Results for point defects in crystals that contain tellurium: defect formation energy and maximum shift of a host atom

We calculated defect formation energy and maximum shift of a host atom for 15 point defects in crystals that contain tellurium with PBE+D3 in CP2K 2026.2, and the results are collected in the table below.

| crystal | crystal structure | defect | defect formation energy (eV) | max. shift of a host atom (Å) |
|---|---|---|---|---|
| Te2Se7 | P1 | Te vacancy (site 1 of 2), cell of 35 atoms | 1.269 | 0.24 |
| BiSb3Te6 | R3m | O interstitial, cell of 31 atoms | −0.358 | 0.52 |
| TeO2 | P4_32_12 | O vacancy, cell of 23 atoms | 0.946 | 0.31 |
| Sb2Te2S | P1 | Te-on-Sb antisite (site 3 of 6), cell of 30 atoms | 0.902 | 0.19 |
| Sb2Te3 | R-3m | Sb-on-Te antisite (6-fold site), +2% biaxial strain in the (0001) plane, cell of 35 atoms | 1.045 | 0.07 |
| In2TeC | R3m | In-on-Te antisite, −1% biaxial strain in the (0001) plane, cell of 28 atoms | 1.284 | 0.31 |
| BiSbTe3 | – | Sb vacancy, sheet, cell of 19 atoms | 1.802 | 0.87 |
| InSb3Te6 | R3m | Sb vacancy (site 3 of 3), cell of 29 atoms | 1.655 | 0.18 |
| Sb2TeSe2 | R3m | Sb-on-Se antisite (6-fold site), +3% biaxial strain in the (0001) plane, cell of 35 atoms | 1.266 | 0.15 |
| Cd2TeSe | P-4m2 | Te vacancy, cell of 31 atoms | 2.494 | 0.87 |
| Sn2TeSeS2 | P3m1 | Sn vacancy (next to 3 S and 3 Se), cell of 23 atoms | 2.806 | 1.46 |
| Al4TeSe2S | P3m1 | Se vacancy (site 1 of 2), cell of 31 atoms | 3.610 | 0.19 |
| InSb3Te3Se3 | P1 | Te vacancy (next to 2 In and 1 Sb), cell of 29 atoms | 1.045 | 1.54 |
| Sn2TeS3 | P3m1 | S vacancy (site 1 of 3), cell of 23 atoms | 1.567 | 0.67 |
| Hg2TeSe | R3m | Se vacancy, cell of 27 atoms | 1.039 | 2.36 |

Knowing the defect formation energy of a crystal here tells you little about its maximum shift of a host atom. For maximum shift of a host atom, the range runs from 0.07 Å for the Sb-on-Te antisite in Sb2Te3 up to 2.36 Å for the Se vacancy in Hg2TeSe. All defects here are neutral. Energies refer to atoms exchanged with the pure elements.